# Crystals of space group I4_1md with their calculated volume per atom and band gap

Listed are 10 crystals of space group I4_1md and their volume per atom and band gap. The calculations used WC and were carried out in SIESTA. No calculation lies behind the mean atomic mass. It follows directly from the formula.

```
crystal,volume per atom (Å³),band gap (eV),mean atomic mass (u)
TaAs,17.263,0.000,127.9
TiMoN,11.895,0.000,52.6
NbAs,17.463,0.000,83.9
LaNiSi,19.699,0.000,75.2
NbP,15.714,0.000,61.9
GeSnO4,11.158,0.410,42.6
NbNO,13.124,0.974,41.0
TiSiO4,9.142,1.496,23.3
TaAlO4,10.339,2.442,45.3
SiGeO4,8.780,2.506,27.5
```

Crystals with a larger volume per atom tend to have a smaller band gap. NbNO and TiMoN go against this. Although NbNO has the larger volume per atom of the two (13.124 Å³ and 11.895 Å³), its band gap of 0.974 eV is larger than the 0.000 eV of TiMoN.